The mean nearest-neighbour distance, lattice parameter b and lattice parameter c of 6 crystals of space group P2/m that contain iodine follow, all computed in GPAW 26.7.0 with PBEsol.

| crystal | mean nearest-neighbour distance (Å) | b (Å) | c (Å) |
|---|---|---|---|
| MgInTe2I | 2.865 | 4.145 | 8.92 |
| NaMgHI2 | 2.637 | 4.075 | 8.13 |
| MgInSe2I | 2.681 | 3.921 | 8.16 |
| VCuI2F | 2.412 | 3.862 | 7.67 |
| MgInS2I | 2.567 | 3.789 | 7.65 |
| MnGaSe2I | 2.569 | 3.718 | 7.89 |

As a rule, where the mean nearest-neighbour distance is larger, the lattice parameter c is larger too. Compare MgInS2I with VCuI2F: the mean nearest-neighbour distance of MgInS2I is larger at 2.567 Å (against 2.412 Å), but its lattice parameter c of 7.65 Å is smaller than the 7.67 Å of VCuI2F. The lattice parameter c climbs through the series MgInS2I 7.65 Å, MgInSe2I 8.16 Å, MgInTe2I 8.92 Å, one group step at a time.